Crystals of three elements: density of states near the Fermi level, maximum atomic spin moment and degree of spin polarisation near the Fermi level

Calculations with v2-sregTM in VASP gave the density of states near the Fermi level, maximum atomic spin moment and degree of spin polarisation near the Fermi level of 10 crystals of three elements, which are listed in the table. The structures used here had first been relaxed with PBEsol.

| crystal | DOS within 0.2 eV of the Fermi level (states/eV per atom) | max. spin moment of an atom (μB) | degree of spin polarisation (%) |
|---|---|---|---|
| MnPtGe (P6_3/mmc) | 0.526 | 3.47 | 30 |
| MnCoGe (P6_3/mmc) | 0.686 | 2.69 | 8 |
| Fe6PtGe (P4/mmm) | 0.758 | 2.43 | 15 |
| Fe6CoGe (P4/mmm) | 0.730 | 2.42 | 42 |
| Al2Fe4Co (R-3m) | 0.727 | 2.17 | 17 |
| Fe2SiGe (P2_1) | 0.723 | 1.15 | 72 |
| SrNiO2 (P4/mmm) | 0.513 | 0.49 | 54 |
| MnAlCo2 (Heusler) | 0.490 | 2.59 | 87 |
| Mn2SiGe (P2_1) | 0.487 | 1.15 | 76 |
| SrCrO2 (P4/mmm) | 0.637 | 2.73 | 72 |

The degree of spin polarisation near the Fermi level was highest for MnAlCo2 and lowest for MnCoGe, with values of 87 % and 8 %. Where the density of states near the Fermi level was higher, the degree of spin polarisation near the Fermi level was mostly lower.

An example that did not follow was Fe6CoGe against MnCoGe. The density of states near the Fermi level was 0.730 states/eV per atom for Fe6CoGe and 0.686 states/eV per atom for MnCoGe, yet the degree of spin polarisation near the Fermi level of Fe6CoGe (42 %) was higher than that of MnCoGe (8 %). Likewise, Fe2SiGe had a higher density of states near the Fermi level than MnPtGe, 0.723 states/eV per atom compared with 0.526 states/eV per atom. Its degree of spin polarisation near the Fermi level, at 72 %, was nevertheless higher than the 30 % recorded for MnPtGe. The density of states near the Fermi level was about the same for Al2Fe4Co (0.727 states/eV per atom) and Fe2SiGe (0.723 states/eV per atom), while the degree of spin polarisation near the Fermi level was not: 17 % for Al2Fe4Co, 72 % for Fe2SiGe.